For 13 crystals that contain copper, the volume per atom and Fermi velocity were calculated at the PBE level using VASP 6.6.1. The results are collected in the following table. The mean atomic mass is not a result of the calculations. It follows directly from the chemical formula.

```
crystal                mean atomic mass (u)  volume per atom (Å³)  mean Fermi velocity (×10⁵ m/s)
CoNi2Cu (P-6m2)                        60.0                11.152                           2.771
AlCo2Cu (P3m1)                         52.1                12.078                           2.693
Ni2CuW (Heusler)                       91.2                12.304                           2.409
AlCoCu2 (R3m)                          53.3                12.378                           3.292
TiFeCoCu (P4mm)                        56.5                12.590                           2.076
Co2Cu (P4/mmm)                         60.5                13.726                           2.372
CuPt (P4/mmm)                         129.3                13.887                           4.057
InCu3 (Cu3Au type)                     76.4                14.446                          11.559
MgCuSO (Pmmm)                          34.0                14.874                           4.812
NbCu (P4/mmm)                          78.2                15.070                           5.311
Cu2AsF (P-4m2)                         55.3                15.862                           5.924
GaCuPt (half-Heusler)                 109.4                16.235                           8.763
InCuPtSn (F-43m)                      123.0                19.135                           7.549
```

The largest volume per atom in the table belongs to InCuPtSn, with 19.135 Å³. The smallest belongs to CoNi2Cu, with 11.152 Å³. A higher Fermi velocity mostly goes with a larger volume per atom in this table. An exception: CoNi2Cu has a higher Fermi velocity than TiFeCoCu (2.771 ×10⁵ m/s and 2.076 ×10⁵ m/s), but the volume per atom of CoNi2Cu, 11.152 Å³, is smaller than that of TiFeCoCu, 12.590 Å³. Calculations of this type do not establish that all of these crystals can be made, and some have never been more than a model.